## Computed densities of states near the Fermi level for crystals of space group C2/m

Below are 7 crystals of space group C2/m with their densities of states near the Fermi level. We computed them with PBE+SOC, using GPAW 26.7.0. Before the calculations, the structures were relaxed with PBEsol. The mean atomic mass is not a calculated result. It follows from the formula.

| crystal | mean atomic mass (u) | DOS within 0.2 eV of the Fermi level (states/eV per atom) |
|---|---|---|
| In4Au | 131.25 | 0.42 |
| In4Cu | 104.57 | 0.45 |
| Ta2W3 | 182.68 | 0.49 |
| Nb2W3 | 147.47 | 0.49 |
| W3Mo2 | 148.68 | 0.50 |
| Ti3Sn2Sb2 | 89.22 | 0.84 |
| Ti2W3 | 129.45 | 1.07 |

In density of states near the Fermi level, In4Au sits at the bottom with 0.42 states/eV per atom. Ti2W3 sits at the top with 1.07 states/eV per atom. We see no clear link between the mean atomic mass and the density of states near the Fermi level here.